Point defects in crystals that contain titanium: calculated distance to the site's neighbours, density of states near the Fermi level and change in volume per atom

We compute the distance to the site's neighbours, density of states near the Fermi level and change in volume per atom of 8 point defects in crystals that contain titanium with PBE, using the unnamed plane-wave code, and collect the results in the table below.

```
crystal  crystal structure                                                               defect  mean distance to neighbours (Å)  DOS within 0.4 eV of the Fermi level (states/eV per atom)  change in volume (%)
TiAu4                 I4/m                                           Mn-doped, cell of 30 atoms                            2.898                                                        0.4                -0.084
TiN              rock salt                                                                25% O                            2.127                                                        0.5                 0.547
Zr3TiN2               Amm2                                           Hf-doped, cell of 24 atoms                            2.239                                                        0.5                -0.250
TiSi                  Pnma                                                                25% V                            2.575                                                        0.5                -2.951
TiAl4W                Amm2                                                               25% Hf                            2.875                                                        0.6                 1.559
LiTi2Ag               P4mm                                                             6.25% Hf                            2.991                                                        0.6                 0.969
Ti2CdPb               Pmmm                                           Al-doped, cell of 32 atoms                            2.975                                                        0.9                -0.654
Ti                    Cmmm  Sc-doped, +3% biaxial strain in the (10-10) plane, cell of 36 atoms                            3.057                                                        1.2                 0.465
```

A higher density of states near the Fermi level mostly goes with a larger distance to the site's neighbours in this set. TiN with 25% O and Mn-doped TiAu4 illustrate a departure: the density of states near the Fermi level is 0.5 states/eV per atom for TiN with 25% O and 0.4 states/eV per atom for Mn-doped TiAu4, but the distance to the site's neighbours of TiN with 25% O (2.127 Å) is smaller than that of Mn-doped TiAu4 (2.898 Å). The density of states near the Fermi level ranges from 0.4 states/eV per atom for Mn-doped TiAu4 to 1.2 states/eV per atom for Sc-doped Ti.